Below are calculated values of the density and mean nearest-neighbour distance for 6 crystals that contain tantalum. The method throughout was MACE-MPA-0, run in MACE. Mean atomic masses are worked out from the formulae alone and are not part of the computed results.

\begin{tabular}{lrrr}
\hline
crystal & density (g/cm³) & mean atomic mass (u) & mean nearest-neighbour distance (Å) \\
\hline
LaTaTe (P4/nmm) & 8.369 & 149.2 & 3.0606 \\
HfTa2NbN4 (P-6m2) & 13.058 & 86.2 & 2.2153 \\
Ta3NbC4 (P-6m2) & 10.827 & 85.5 & 2.1270 \\
TaNbC2 (Imm2) & 10.540 & 74.5 & 2.2807 \\
NaTaO3 (Fd-3m) & 5.779 & 50.4 & 2.1256 \\
TaVIn2O8 (Amm2) & 5.480 & 49.1 & 1.8555 \\
\hline
\end{tabular}

- Mean nearest-neighbour distance runs from 1.8555 Å for TaVIn2O8 up to 3.0606 Å for LaTaTe.
- Where the mean atomic mass is higher, the mean nearest-neighbour distance is mostly larger as well, though not in every case.
- Compare HfTa2NbN4 and TaNbC2. Although HfTa2NbN4 has the higher mean atomic mass (86.2 u, with 74.5 u for TaNbC2), its mean nearest-neighbour distance is smaller, at 2.2153 Å against 2.2807 Å.